The table lists the Young's modulus, bulk modulus and volume per atom of 10 crystals of four elements, calculated with Stillinger-Weber in LAMMPS.

| crystal | Young's modulus (GPa) | bulk modulus (GPa) | volume per atom (Å³) |
|---|---|---|---|
| ZnCd3Hg4Te8 (Cm) | 45.70 | 43.88 | 33.087 |
| Hg4Te2SeS (P3m1) | 43.88 | 48.73 | 29.913 |
| Zn4TeSeS2 (P1) | 92.77 | 85.09 | 22.875 |
| Cd6TeSe2S3 (Cm) | 81.83 | 54.96 | 27.163 |
| Cd4Hg2Se3S3 (P3m1) | 77.46 | 57.63 | 26.350 |
| Zn3Cd2TeS4 (Imm2) | 76.73 | 75.93 | 23.362 |
| Zn3CdSeS3 (Cm) | 93.96 | 79.44 | 21.831 |
| Cd5HgSeS5 (P31m) | 91.42 | 60.52 | 25.337 |
| ZnCd3SeS3 (Ima2) | 96.16 | 64.75 | 24.254 |
| Zn2CdHg3Se6 (P3m1) | 60.38 | 56.80 | 26.102 |

Where the bulk modulus is higher, the volume per atom is usually smaller. Zn4TeSeS2 runs against this: its bulk modulus is higher than that of Zn3CdSeS3 (85.09 GPa against 79.44 GPa), yet its volume per atom is larger (22.875 Å³ against 21.831 Å³). The largest volume per atom belongs to ZnCd3Hg4Te8, at 33.087 Å³. The smallest volume per atom belongs to Zn3CdSeS3, at 21.831 Å³. Mean volume per atom: 28.158 Å³ for the 5 crystals that contain mercury, 23.897 Å³ for the rest.